## Calculated minimum direct gap and maximum zone-centre phonon frequency without LO shift of crystals that contain oxygen

For 7 crystals that contain oxygen, we calculated the minimum direct gap and maximum zone-centre phonon frequency without LO shift using PBE as implemented in CP2K 2026.2, and the results are collected here. Whether each of these crystals can actually be made is not settled by such calculations, and some are known only on paper.

```
crystal            minimum direct gap (eV)  max. phonon at Γ, no LO shift (cm⁻¹)
GeO2 (C222_1)                         3.19                                 977.9
GaPO4 (I-4)                           4.76                                1007.4
AlInO3 (R3c)                          2.17                                 656.1
CaTiSeO2 (P4/mmm)                     1.14                                 403.6
SiPbO4 (I-4)                          2.16                                 862.8
ScAlCu2O4 (P-3m1)                     2.33                                 733.5
Li2NbVO6 (R3)                         2.73                                 865.7
```

The minimum direct gap and the maximum zone-centre phonon frequency without LO shift broadly rise together: where the minimum direct gap is larger, the maximum zone-centre phonon frequency without LO shift is mostly higher. The trend does not hold for AlInO3 and SiPbO4. Although AlInO3 has the larger minimum direct gap (2.17 eV versus 2.16 eV), its maximum zone-centre phonon frequency without LO shift of 656.1 cm⁻¹ is lower than the 862.8 cm⁻¹ of SiPbO4. The minimum direct gap ranges from 1.14 eV for CaTiSeO2 to 4.76 eV for GaPO4.